Listed below are the maximum zone-centre phonon frequency without LO shift, Young's modulus and lattice parameter b of 16 crystals of space group Pmmm that contain palladium. All values were obtained from calculations with EAM in LAMMPS.

| crystal | max. phonon at Γ, no LO shift (cm⁻¹) | Young's modulus (GPa) | b (Å) |
|---|---|---|---|
| Fe3Pd4Pt | 246 | 163.79 | 5.38 |
| NiAg2Pd | 210 | 113.19 | 3.92 |
| FePd2Pt | 235 | 176.62 | 3.82 |
| FeNiPdPt | 254 | 143.65 | 3.81 |
| Ni3Pd2Pt3 | 243 | 167.32 | 3.80 |
| FeCoPdPt | 254 | 163.84 | 3.78 |
| NiPdPt2 | 218 | 173.01 | 3.75 |
| CoCuPdPt | 253 | 156.66 | 3.75 |
| FeCoAuPd | 229 | 142.10 | 3.71 |
| CoNiPd2 | 257 | 152.49 | 3.67 |
| FeCoNiPd | 268 | 141.87 | 3.66 |
| Fe2PdPt | 244 | 156.92 | 3.64 |
| Fe2Ni5Pd | 296 | 154.58 | 3.61 |
| Ni2PdPt | 255 | 153.53 | 3.57 |
| Co2NiPd | 283 | 145.42 | 3.56 |
| Ni3Pd | 283 | 151.71 | 3.56 |

For most entries, a higher maximum zone-centre phonon frequency without LO shift is accompanied by a smaller lattice parameter b. An exception is found in Fe3Pd4Pt and NiPdPt2: Fe3Pd4Pt has the higher maximum zone-centre phonon frequency without LO shift of the two (246 cm⁻¹ against 218 cm⁻¹), yet its lattice parameter b is larger than that of NiPdPt2 (5.38 Å against 3.75 Å). Another deviation is observed for FeNiPdPt relative to FeCoAuPd. The maximum zone-centre phonon frequency without LO shift of FeNiPdPt is higher (254 cm⁻¹ versus 229 cm⁻¹), whereas the lattice parameter b of FeNiPdPt, at 3.81 Å, is larger than that of FeCoAuPd, at 3.71 Å.